Summary of Young's modulus, volume per atom, density and bulk modulus for crystals that contain carbon

For 7 crystals that contain carbon, the Young's modulus, volume per atom, density and bulk modulus were calculated with PET-MAD-S 1.6, using UPET. The results are given in the table below.

| crystal | structure | Young's modulus (GPa) | volume per atom (Å³) | density (g/cm³) | bulk modulus (GPa) |
|---|---|---|---|---|---|
| Al4SiC2 | R3m | 93.68 | 13.69 | 2.8 | 103.0 |
| Si5Ge3SnC3 | Pm | 156.90 | 16.36 | 4.3 | 104.5 |
| NbVCO | P3m1 | 228.36 | 10.08 | 7.1 | 252.9 |
| Nb4P3C | P3m1 | 240.48 | 14.88 | 6.6 | 190.1 |
| Si7C5 | Cm | 266.67 | 11.99 | 3.0 | 159.4 |
| AlW6SiC4 | P-6m2 | 298.69 | 12.12 | 13.8 | 257.1 |
| Ta2NbV2C5 | Cm | 360.19 | 10.36 | 9.9 | 218.4 |

Of the crystals in the table, Ta2NbV2C5 has the highest Young's modulus, at 360.19 GPa, and Al4SiC2 has the lowest, at 93.68 GPa. In most cases, a higher density goes together with a higher Young's modulus. Compare NbVCO and Si7C5: the density is higher for NbVCO (7.1 g/cm³ as opposed to 3.0 g/cm³), yet the Young's modulus of NbVCO is lower, at 228.36 GPa against 266.67 GPa.